I computed the lattice parameter c and mean nearest-neighbour distance of 12 crystals of space group P4mm that contain oxygen at the HSE06 level with VASP, and the table below summarizes the values. Whether all of these crystals can be prepared is not something these calculations show. Several exist only as hypothetical structures.

```
crystal    c (Å)  mean nearest-neighbour distance (Å)
Ba2HfTiO6  4.156                               2.1332
Ba2TiSnO6  4.137                               2.1296
BaTaNO2    4.332                               2.1174
CsNbO3     6.220                               2.1077
KNbO3      4.127                               2.0789
BaTiO3     4.113                               2.0735
AgNbO3     4.056                               2.0569
SrNbNO2    4.571                               2.0404
CaTaNO2    4.497                               2.0201
CaNbNO2    4.696                               1.9960
PbTiO3     4.647                               1.9704
LiNbO3     4.123                               1.9100
```

The smallest mean nearest-neighbour distance in this set is that of LiNbO3 (1.9100 Å), and the largest is that of Ba2HfTiO6 (2.1332 Å). In this table I see no clear relation between the mean nearest-neighbour distance and the lattice parameter c.